## Computed density of states near the Fermi level, distance to the site's neighbours and change in volume per atom of point defects in crystals that contain boron

For 9 point defects in crystals that contain boron we calculated the density of states near the Fermi level, distance to the site's neighbours and change in volume per atom with PBE in VASP 6.6.1, and the results are gathered in the table below.

| crystal | crystal structure | defect | DOS within 0.4 eV of the Fermi level (states/eV per atom) | mean distance to neighbours (Å) | change in volume (%) |
|---|---|---|---|---|---|
| AlInB2P4 | R3m | Ge-doped, cell of 32 atoms | 0.11 | 2.42 | 3.73 |
| InBP2 | R3m | 14.3% Zn | 0.12 | 2.32 | -3.26 |
| AlBSb2 | R3m | Ge-doped, cell of 28 atoms | 0.13 | 2.78 | 3.70 |
| LaB4C2 | Amm2 | Hf-doped, cell of 28 atoms | 0.19 | 3.00 | -1.23 |
| TaAlB4 | Pmmm | Ga-doped, cell of 24 atoms | 0.20 | 2.48 | 1.61 |
| NbW3B4 | Amm2 | N-doped, cell of 24 atoms | 0.37 | 2.03 | 1.09 |
| LaNiBN | P4/nmm | 12.5% F | 0.45 | 2.40 | 1.16 |
| Sc2Nb2BC | Cm | 12.5% Hf | 0.59 | 2.32 | -0.37 |
| FeNiB | Amm2 | Pd-doped, cell of 24 atoms | 0.82 | 2.54 | 2.49 |

No clear trend links the distance to the site's neighbours to the density of states near the Fermi level in the data shown here. Looking at the density of states near the Fermi level, the values span from 0.11 states/eV per atom for Ge-doped AlInB2P4 to 0.82 states/eV per atom for Pd-doped FeNiB. A similar distance to the site's neighbours does not guarantee a similar density of states near the Fermi level, as Ge-doped AlInB2P4 and LaNiBN with 12.5% F show. Their distance to the site's neighbours values are 2.42 Å and 2.40 Å, but their density of states near the Fermi level values are 0.11 states/eV per atom and 0.45 states/eV per atom. Splitting the table helps here: the 3 crystals that contain aluminium reach a mean density of states near the Fermi level of 0.15 states/eV per atom, and the remaining ones 0.42 states/eV per atom.